For 6 crystals of space group Pc that contain sulfur, the formation energy and lattice parameter a were calculated with PET-MAD-S 1.6, using UPET 0.3.1. The results are collected in the table that follows.

| crystal | formation energy (eV/atom) | a (Å) |
|---|---|---|
| CdCu2SnSe2S2 | −0.5015 | 6.88 |
| GeSeS | −0.3637 | 6.23 |
| Ru2SnSeS2 | −0.4596 | 6.18 |
| ZrWS4 | −1.0097 | 6.08 |
| ZrTiS4 | −1.5061 | 6.01 |
| HfTiS4 | −1.4997 | 5.97 |

The highest formation energy in the table belongs to GeSeS (−0.3637 eV/atom), the lowest to ZrTiS4 (−1.5061 eV/atom). There is a general tendency for the lattice parameter a to be larger where the formation energy is higher. The tendency does not hold everywhere. For GeSeS, the formation energy is −0.3637 eV/atom, above the −0.5015 eV/atom of CdCu2SnSe2S2, but the lattice parameter a of GeSeS, 6.23 Å, is smaller than that of CdCu2SnSe2S2, 6.88 Å. Averaged over the 3 crystals that contain selenium, the formation energy is −0.4416 eV/atom. For the remainder, the average is −1.3385 eV/atom.